Results for point defects in crystals that contain scandium: change in volume per atom and distance to the site's neighbours

This brief records the change in volume per atom and distance to the site's neighbours calculated for 17 point defects in crystals that contain scandium. All values came from PBEsol calculations run in Quantum ESPRESSO.

| crystal | crystal structure | defect | change in volume (%) | mean distance to neighbours (Å) |
|---|---|---|---|---|
| Sc6FeSb2 | P-62m | Pb-doped, cell of 27 atoms | 0.6 | 3.027 |
| Sc3ZrN4 | Pm-3m | C-doped, cell of 32 atoms | 0.6 | 2.246 |
| Y2Sc2AlN5 | R3m | O-doped, cell of 30 atoms | -0.5 | 2.381 |
| NaScO2 | R-3m | 7.69% Hf, +4.5% biaxial strain in the (0001) plane | 0.2 | 2.132 |
| La3ScO6 | Amm2 | 8.33% F | 1.1 | 2.687 |
| Sc3Al2N5 | Immm | 20% C | 2.5 | 2.180 |
| Sc3GaN4 | Pmmm | 12.5% O | -0.6 | 2.245 |
| Sc2SiGeO7 | Cm | 7.14% N | 1.3 | 1.724 |
| Sc2AlN3 | Immm | Ti-doped, −1.5% biaxial strain in the (001) plane, cell of 30 atoms | 0.3 | 2.111 |
| ScZnAlO4 | R3m | Hg-doped, cell of 28 atoms | 4.4 | 2.138 |
| YScAlN3 | P3m1 | Zn-doped, cell of 24 atoms | 1.1 | 2.238 |
| Sc3PO7 | R3m | 14.3% F | 5.0 | 1.708 |
| ScTaPb2O6 | Pmm2 | 16.7% Cl | 23.2 | 2.820 |
| Sc3In2N5 | C2/m | Zn-doped, cell of 30 atoms | -1.2 | 2.291 |
| Sc2Al2InN5 | R-3m | 12.5% Zr | 0.4 | 2.211 |
| YSc2N3 | P2/m | C-doped, cell of 24 atoms | 0.9 | 2.324 |
| Sc2InN3 | Immm | Al-doped, cell of 30 atoms | -1.4 | 2.153 |

The change in volume per atom and the distance to the site's neighbours showed no evident connection across these crystals. The 6 crystals that contain oxygen had a mean change in volume per atom of 5.9 %. The others had a mean of 0.2 %.